### Worked example: surface energy, work function and mean nearest-neighbour distance of films with (100) faces that contain silicon

Below are 9 films with (100) faces that contain silicon. For each one the surface energy, work function and mean nearest-neighbour distance were calculated with r2SCAN, using the unnamed code.

| crystal | crystal structure | film | surface energy (J/m²) | work function (eV) | mean nearest-neighbour distance (Å) |
|---|---|---|---|---|---|
| TiSi(100) | Pnma | 13.1 Å | 2.470 | 2.878 | 2.46 |
| LaCoSi(100) | P4/nmm | 8.0 Å | 1.256 | 2.935 | 2.45 |
| Zr2WSi2(100) | P4/mbm | 6.7 Å | 2.664 | 3.879 | 2.59 |
| YCu2Si2(100) | I4/mmm | 5.9 Å | 1.781 | 4.232 | 2.46 |
| YIr2Si2(100) | I4/mmm | 6.0 Å | 2.246 | 4.454 | 2.49 |
| NiPdSi2(100) | Pmn2_1 | 10.2 Å | 1.641 | 4.722 | 2.30 |
| CoAuSi2(100) | Pmn2_1 | 3.5 Å | 1.253 | 4.777 | 2.22 |
| Co2NiSi6(100) | I4/mmm | 3.8 Å | 1.740 | 4.808 | 2.27 |
| NiSi(100) | Pnma | 13.0 Å | 2.355 | 4.954 | 2.26 |

Crystals with a larger work function mostly have a smaller mean nearest-neighbour distance. Compare YIr2Si2(100) and LaCoSi(100). The work function is larger for YIr2Si2(100), 4.454 eV against 2.935 eV. Still, the mean nearest-neighbour distance of YIr2Si2(100) is larger, 2.49 Å against 2.45 Å. Of all the crystals, NiSi(100) has the largest work function. It is 4.954 eV. At the other end stands TiSi(100), with 2.878 eV.